Computed maximum shift of a host atom and outward shift of the neighbours of point defects in crystals that contain phosphorus

The following table gives calculated maximum shift of a host atom and outward shift of the neighbours for 9 point defects in crystals that contain phosphorus. The calculations used MACE-MPA-0 as implemented in MACE 0.3.16.

```
crystal     crystal structure                                            defect  max. shift of a host atom (Å)  mean outward shift of neighbours (Å)
Ga3SbAsP                 P3m1                      As vacancy, cell of 23 atoms                            1.8                                 -0.54
Al5As3P2                 Imm2  P-on-As antisite (site 1 of 2), cell of 30 atoms                            0.1                                 -0.07
AlGa5As3P3                 Pm        As vacancy (site 2 of 3), cell of 23 atoms                            0.5                                 -0.40
Al2GaAsP2                Imm2               Al-on-Ga antisite, cell of 30 atoms                            0.0                                 -0.01
Al3SbAsP                 P3m1                      As vacancy, cell of 23 atoms                            0.5                                 -0.40
Li14P2N6O3                P-3                       N vacancy, cell of 24 atoms                            0.5                                 -0.20
Ga3Sb2P                  P3m1        Sb vacancy (site 3 of 4), cell of 35 atoms                            3.0                                 -0.80
Al5As4P                    Cm        As vacancy (site 4 of 4), cell of 29 atoms                            0.4                                 -0.35
TaNbAsP                  Imm2                As-on-P antisite, cell of 36 atoms                            0.0                                  0.04
```

The As-on-P antisite in TaNbAsP shows the largest outward shift of the neighbours in the table (0.04 Å), while the Sb vacancy in Ga3Sb2P shows the smallest outward shift of the neighbours (-0.80 Å). Where the outward shift of the neighbours is larger, the maximum shift of a host atom is usually smaller. Take the N vacancy in Li14P2N6O3 and the As vacancy in Al5As4P. The outward shift of the neighbours of the N vacancy in Li14P2N6O3 is larger, -0.20 Å against -0.35 Å, but its maximum shift of a host atom, 0.5 Å, is larger than that of the As vacancy in Al5As4P, 0.4 Å.